## Crystals that contain oxygen: calculated band gaps

The following table gives calculated band gaps for 14 crystals that contain oxygen. The calculations used optB88-vdW and were carried out in VASP. The structures used here were first relaxed with PBE+D3(BJ). The tabulated values were then calculated on those fixed structures. Unlike the other columns, the mean atomic mass needs no calculation, since the formula alone determines it.

| crystal | mean atomic mass (u) | band gap (eV) |
|---|---|---|
| S3O4 (Pmmm) | 22.9 | 0.000 |
| CdGeBr2O2 (Pmm2) | 62.8 | 0.000 |
| W2Se3O3 (Cmm2) | 81.6 | 0.000 |
| Sr2CaCu2Bi2O8 (I4/mmm) | 59.2 | 0.000 |
| CuAuO4 (Amm2) | 54.1 | 0.000 |
| Y4TeSeO4 (C2/m) | 62.6 | 1.508 |
| MgSnO2 (P4mm) | 43.8 | 1.524 |
| ZnSnO2 (P4mm) | 54.0 | 1.524 |
| SI2O6 (C2/c) | 42.4 | 1.847 |
| SiCO4 (Cmmm) | 17.3 | 2.048 |
| As4S3O3 (C2) | 44.4 | 2.077 |
| HfTiO4 (P-3m1) | 48.4 | 2.292 |
| Mg4H2O5 (P-3m1) | 16.3 | 4.519 |
| MgO (rock salt) | 20.2 | 4.962 |

- SiCO4 and As4S3O3 have nearly the same band gap (2.048 eV and 2.077 eV), but clearly different mean atomic mass: 17.3 u against 44.4 u.
- Sorting by band gap and by mean atomic mass gives broadly opposite orders, since crystals with a larger band gap tend to have a lower mean atomic mass.
- When ZnSnO2 and S3O4 are compared, the tendency is reversed: ZnSnO2 has the larger band gap, 1.524 eV against 0.000 eV, yet its mean atomic mass is higher, 54.0 u against 22.9 u.